**Computed density of states near the Fermi level, work function and net spin moment per atom of selected films that contain iron**

Calculations with WC in GPAW provided the density of states near the Fermi level, work function and net spin moment per atom of the 12 films that contain iron in the table. The calculations used crystal structures that had been relaxed with PBEsol.

\begin{tabular}{lrrrrr}
\hline
crystal & crystal structure & film & DOS within 0.2 eV of the Fermi level (states/eV per atom) & work function (eV) & net moment per atom (μB) \\
\hline
FeCo(100) & Cmmm & 4.2 Å & 1.32 & 3.28 & 2.3 \\
FeCoB(010) & Ima2 & 7.5 Å & 0.85 & 3.49 & 1.0 \\
MnFe5(100) & C2/m & 3.4 Å & 1.41 & 4.10 & 2.4 \\
MnFeSeS(11-20) & R3m & 5.2 Å & 0.76 & 4.36 & 1.3 \\
FeGe(001) & P2\_13 & 11.5 Å & 0.98 & 4.48 & 0.6 \\
Fe2Si(001) & I4/mmm & 17.6 Å & 0.90 & 4.64 & 0.9 \\
FeRu2Sn(110) & Heusler & 8.7 Å & 1.04 & 4.67 & 0.9 \\
TiFeRu2(110) & – & 9 Å, Fe at the surface & 0.80 & 4.73 & 0.9 \\
Fe3Pt(111) & Cu3Au type & 6.4 Å & 1.28 & 4.94 & 2.2 \\
Fe2Co3W(010) & – & 12 Å, W at the surface & 1.21 & 4.95 & 1.4 \\
MnFe3(110) & P4/mmm & 7.8 Å & 1.18 & 4.98 & 2.0 \\
FeB4(010) & Pnnm & 7.9 Å & 0.33 & 5.83 & 0.1 \\
\hline
\end{tabular}

The highest density of states near the Fermi level in the table is found for MnFe5(100), with 1.41 states/eV per atom. The lowest density of states near the Fermi level is that of FeB4(010), with 0.33 states/eV per atom. In general, the net spin moment per atom is larger where the density of states near the Fermi level is higher. One deviation concerns FeGe(001) and MnFeSeS(11-20): with 0.98 states/eV per atom against 0.76 states/eV per atom, FeGe(001) has the higher density of states near the Fermi level, yet its net spin moment per atom, 0.6 μB, is smaller than the 1.3 μB of MnFeSeS(11-20).